The maximum gap near the Fermi level and maximum atomic spin moment of 6 silicon-doped crystals were calculated with PBE, using Quantum ESPRESSO 7.5, and are given in the table.

```
crystal,crystal structure,defect,max. gap near the Fermi level (eV),max. spin moment of an atom (μB)
LuBO3,R-3c,"Si-doped, cell of 30 atoms",2.681,0.09
Na3BN2,P2_1/c,"Si-doped, cell of 24 atoms",0.675,0.13
Li3PO4,Pmn2_1,"Si-doped, cell of 32 atoms",5.762,0.17
Al2O3,R-3c,"Si-doped, cell of 40 atoms",4.191,0.18
GaAlN2,P-4m2,"Si-doped, cell of 32 atoms",0.721,0.18
CrAl3O6,R3,"Si-doped, cell of 40 atoms",2.221,2.59
```

Maximum gap near the Fermi level and maximum atomic spin moment are not clearly related here.